## Bulk modulus and shear modulus of elemental crystals from calculation

We calculated the bulk modulus and shear modulus of 7 elemental crystals with PBE+D3(BJ) in GPAW. The results are collected in the table.

```
crystal,structure,bulk modulus (GPa),shear modulus (GPa)
Cu,fcc,164.6,60.98
Ag,fcc,111.9,34.54
Al,fcc,87.4,39.85
Ge,Pm-3m,76.8,24.37
Te,Pm-3m,57.8,10.28
Se,Pbam,56.9,17.72
Sb,R-3m,45.1,30.62
```

The shear modulus ranges from 10.28 GPa for Te to 60.98 GPa for Cu. In general, the bulk modulus is higher where the shear modulus is higher. The tendency fails for Sb and Te. Although Sb has the higher shear modulus, 30.62 GPa against 10.28 GPa, its bulk modulus of 45.1 GPa is lower than the 57.8 GPa of Te.